## Defect formation energy, outward shift of the neighbours and maximum shift of a host atom of point defects in crystals that contain nitrogen

Using UPET 0.3.1 with PET-OMat-S+D3(BJ), we calculated the defect formation energy, outward shift of the neighbours and maximum shift of a host atom for 10 point defects in crystals that contain nitrogen. The table shows what came out.

| crystal | crystal structure | defect | defect formation energy (eV) | mean outward shift of neighbours (Å) | max. shift of a host atom (Å) |
|---|---|---|---|---|---|
| V3Ga3N8 | Pm | N vacancy (site 5 of 8), cell of 27 atoms | 1.9 | −0.14 | 0.17 |
| Si3Ge2SnN8 | Pm | N vacancy (site 5 of 8), cell of 27 atoms | 2.7 | −0.06 | 0.07 |
| Ge3N4 | P31c | N vacancy (site 3 of 4), cell of 27 atoms | 2.7 | −0.08 | 0.17 |
| Mg2SiSnN4 | I-4 | N vacancy, cell of 31 atoms | 2.8 | 0.12 | 0.23 |
| Sc4AlN5 | C2/m | N vacancy (next to 1 Al and 5 Sc), cell of 29 atoms | 3.8 | 0.07 | 0.13 |
| Si3Ge3N8 | R3 | N vacancy (next to 1 Ge and 2 Si), cell of 27 atoms | 3.9 | −0.03 | 0.22 |
| Sc2AlInN4 | P2/m | In vacancy, cell of 31 atoms | 4.7 | 0.04 | 0.12 |
| Sr3GaN3 | P6_3/m | Sr vacancy, cell of 27 atoms | 5.2 | 0.09 | 0.42 |
| GaInN2 | P3m1 | In vacancy, −1% biaxial strain in the (0001) plane, cell of 35 atoms | 6.2 | 0.04 | 0.23 |
| Y2Sc3N5 | I4/mmm | Sc vacancy (site 2 of 2), cell of 49 atoms | 9.0 | 0.20 | 0.29 |

The Sc vacancy in Y2Sc3N5 has the largest outward shift of the neighbours here, 0.20 Å, while the N vacancy in V3Ga3N8 has the smallest outward shift of the neighbours, −0.14 Å. On the whole, the outward shift of the neighbours goes up with the defect formation energy: where the defect formation energy is higher, the outward shift of the neighbours tends to be larger too.

Not every pair fits. The In vacancy in GaInN2 has a defect formation energy of 6.2 eV and the N vacancy in Mg2SiSnN4 one of 2.8 eV, so the defect formation energy of the In vacancy in GaInN2 is higher, but the outward shift of the neighbours of the In vacancy in GaInN2 is smaller: 0.04 Å, compared with 0.12 Å for the N vacancy in Mg2SiSnN4. Taking only the 3 crystals that contain germanium, we get a mean outward shift of the neighbours of −0.06 Å. The other crystals give 0.06 Å. Each defect is neutral, and its energy is computed for atoms exchanged with the pure elements.